Listed are 14 crystals that contain lanthanum with their band gap and effective electron mass, as calculated with r2SCAN in Quantum ESPRESSO 7.5. Structures had previously been relaxed with PBEsol.

```
crystal                band gap (eV)  electron mass (mₑ)
NaLaTi2O6 (P4/mmm)             2.512                0.64
KLaTi2O6 (Pmm2)                2.392                0.64
LaAlO3 (R-3c)                  4.571                0.62
Li2La2Ti3O10 (I4/mmm)          2.631                0.62
KLaZr2O6 (Amm2)                3.860                0.67
LaYO3 (P3m1)                   4.561                0.87
LaClO (P4/nmm)                 4.832                0.53
LaYCl6 (P-6)                   4.835                1.15
LaIO (P4/nmm)                  4.338                0.58
RbLaS2 (R-3m)                  2.891                0.58
La2ZnO4 (I4/mmm)               0.928                0.50
La2O3 (P-3m1)                  4.283                0.94
KLaHf2O6 (Amm2)                3.888                0.55
Na2La2Ti3O10 (I4/mmm)          2.646                0.62
```

The table shows no clear relation between effective electron mass and band gap.